Computed volume per atom, density, shear modulus and elastic constant C44 of crystals of four elements

Each row is one of 13 crystals of four elements. The columns hold the volume per atom, density, shear modulus and elastic constant C44. We calculated them in UPET with PET-MAD-S 1.6.

```json
[
  {"crystal": "Y2GaInN4", "structure": "P4/mmm", "volume per atom (Å³)": 13.18, "density (g/cm³)": 6.6, "shear modulus (GPa)": 111, "C44 (GPa)": 106.34},
  {"crystal": "Mg3Cd5SeS7", "structure": "R3m", "volume per atom (Å³)": 24.78, "density (g/cm³)": 3.9, "shear modulus (GPa)": 16, "C44 (GPa)": 14.48},
  {"crystal": "Zn5Te2Se2S", "structure": "R3m", "volume per atom (Å³)": 24.34, "density (g/cm³)": 5.3, "shear modulus (GPa)": 28, "C44 (GPa)": 25.02},
  {"crystal": "GeSnSeS", "structure": "P4/mmm", "volume per atom (Å³)": 23.71, "density (g/cm³)": 5.3, "shear modulus (GPa)": 29, "C44 (GPa)": 16.69},
  {"crystal": "Zr2HfMoF12", "structure": "R-3m", "volume per atom (Å³)": 17.96, "density (g/cm³)": 4.0, "shear modulus (GPa)": 30, "C44 (GPa)": 77.92},
  {"crystal": "Na2Mg2CS", "structure": "P4mm", "volume per atom (Å³)": 18.23, "density (g/cm³)": 2.1, "shear modulus (GPa)": 27, "C44 (GPa)": 14.26},
  {"crystal": "TiZnCu2S4", "structure": "I-42m", "volume per atom (Å³)": 18.82, "density (g/cm³)": 4.1, "shear modulus (GPa)": 21, "C44 (GPa)": 27.80},
  {"crystal": "ZrHfAl4C5", "structure": "R3m", "volume per atom (Å³)": 11.92, "density (g/cm³)": 5.5, "shear modulus (GPa)": 140, "C44 (GPa)": 136.05},
  {"crystal": "Ga4InSb4As", "structure": "R3m", "volume per atom (Å³)": 28.87, "density (g/cm³)": 5.5, "shear modulus (GPa)": 28, "C44 (GPa)": 24.84},
  {"crystal": "Zn2Hg4Te3S3", "structure": "P3m1", "volume per atom (Å³)": 28.21, "density (g/cm³)": 6.9, "shear modulus (GPa)": 15, "C44 (GPa)": 14.35},
  {"crystal": "Nb2Mo2As3C", "structure": "P3m1", "volume per atom (Å³)": 15.18, "density (g/cm³)": 8.4, "shear modulus (GPa)": 122, "C44 (GPa)": 158.58},
  {"crystal": "TaZn2BAs4", "structure": "I-4", "volume per atom (Å³)": 20.66, "density (g/cm³)": 6.3, "shear modulus (GPa)": 29, "C44 (GPa)": 36.94},
  {"crystal": "Zr3HfMo2N6", "structure": "P-3m1", "volume per atom (Å³)": 11.63, "density (g/cm³)": 8.7, "shear modulus (GPa)": 145, "C44 (GPa)": 168.27}
]
```

The elastic constant C44 spans a range from 14.26 GPa for Na2Mg2CS to 168.27 GPa for Zr3HfMo2N6. Crystals with a higher elastic constant C44 tend to have a higher shear modulus as well. Take TiZnCu2S4 and GeSnSeS. The elastic constant C44 of TiZnCu2S4 is higher, 27.80 GPa against 16.69 GPa. But its shear modulus is lower, 21 GPa against 29 GPa. The 3 crystals that contain molybdenum have a mean elastic constant C44 of 134.92 GPa. For the others the mean is 41.68 GPa.